Table of volume per atom, density and band gap for crystals that contain oxygen

Here are calculated volume per atom, density and band gap for 10 crystals that contain oxygen. The calculations were done with PBEsol+D3 in SIESTA. The mean atomic mass column comes from the chemical formula alone.

| crystal | mean atomic mass (u) | volume per atom (Å³) | density (g/cm³) | band gap (eV) |
|---|---|---|---|---|
| CsO (P-62m) | 74.5 | 23.587 | 5.242 | 1.892 |
| GaCuO2 (R-3m) | 41.3 | 10.824 | 6.339 | 0.928 |
| Al2O3 (R3m) | 20.4 | 9.052 | 3.741 | 4.165 |
| SiGe3O8 (C2/m) | 31.2 | 9.112 | 5.679 | 1.797 |
| RbO (P-62m) | 50.7 | 20.108 | 4.189 | 1.990 |
| KNO2 (Imm2) | 21.3 | 17.877 | 1.976 | 2.353 |
| SnO2 (rutile) | 50.2 | 12.448 | 6.701 | 0.400 |
| KO (P-62m) | 27.5 | 17.252 | 2.652 | 2.243 |
| Ga2O3 (C2/m) | 37.5 | 10.537 | 5.908 | 2.111 |
| CO2 (P6_222) | 14.7 | 8.117 | 3.001 | 6.034 |

The largest volume per atom in the table belongs to CsO (23.587 Å³), the smallest to CO2 (8.117 Å³). I see a general tendency for a higher mean atomic mass to go with a larger volume per atom. One exception is GaCuO2: its mean atomic mass is higher than that of KNO2 (41.3 u against 21.3 u), yet its volume per atom is smaller (10.824 Å³ against 17.877 Å³). Down the group, the volume per atom rises each time: KO 17.252 Å³, RbO 20.108 Å³, CsO 23.587 Å³.